We calculated the lattice parameter a, maximum zone-centre phonon frequency without LO shift, static permittivity and refractive index of 9 crystals with the zinc-blende structure with PBE+D3(BJ), running VASP 6.6.1, and the values are set out in the table below.

```json
[
  {"crystal": "MgSe", "a (Å)": 5.91, "max. phonon at Γ, no LO shift (cm⁻¹)": 278.61, "static relative permittivity": 7, "long-wavelength refractive index": 2.154},
  {"crystal": "BeSe", "a (Å)": 5.11, "max. phonon at Γ, no LO shift (cm⁻¹)": 519.32, "static relative permittivity": 8, "long-wavelength refractive index": 2.461},
  {"crystal": "GaN", "a (Å)": 4.52, "max. phonon at Γ, no LO shift (cm⁻¹)": 528.14, "static relative permittivity": 11, "long-wavelength refractive index": 2.462},
  {"crystal": "SiC", "a (Å)": 4.35, "max. phonon at Γ, no LO shift (cm⁻¹)": 793.52, "static relative permittivity": 10, "long-wavelength refractive index": 2.635},
  {"crystal": "ZnSe", "a (Å)": 5.66, "max. phonon at Γ, no LO shift (cm⁻¹)": 208.82, "static relative permittivity": 10, "long-wavelength refractive index": 2.689},
  {"crystal": "GeC", "a (Å)": 4.57, "max. phonon at Γ, no LO shift (cm⁻¹)": 659.01, "static relative permittivity": 11, "long-wavelength refractive index": 2.813},
  {"crystal": "BP", "a (Å)": 4.51, "max. phonon at Γ, no LO shift (cm⁻¹)": 820.98, "static relative permittivity": 9, "long-wavelength refractive index": 3.030},
  {"crystal": "GaP", "a (Å)": 5.45, "max. phonon at Γ, no LO shift (cm⁻¹)": 357.10, "static relative permittivity": 12, "long-wavelength refractive index": 3.219},
  {"crystal": "BSb", "a (Å)": 5.23, "max. phonon at Γ, no LO shift (cm⁻¹)": 600.48, "static relative permittivity": 12, "long-wavelength refractive index": 3.345}
]
```

The values of the maximum zone-centre phonon frequency without LO shift spanned the range between ZnSe, with 208.82 cm⁻¹, and BP, with 820.98 cm⁻¹. The maximum zone-centre phonon frequency without LO shift and the lattice parameter a largely ran against each other: a higher maximum zone-centre phonon frequency without LO shift usually came with a smaller lattice parameter a. An exception was found in MgSe and ZnSe. Although the maximum zone-centre phonon frequency without LO shift was higher for MgSe (278.61 cm⁻¹) than for ZnSe (208.82 cm⁻¹), the lattice parameter a of MgSe was larger: 5.91 Å against 5.66 Å.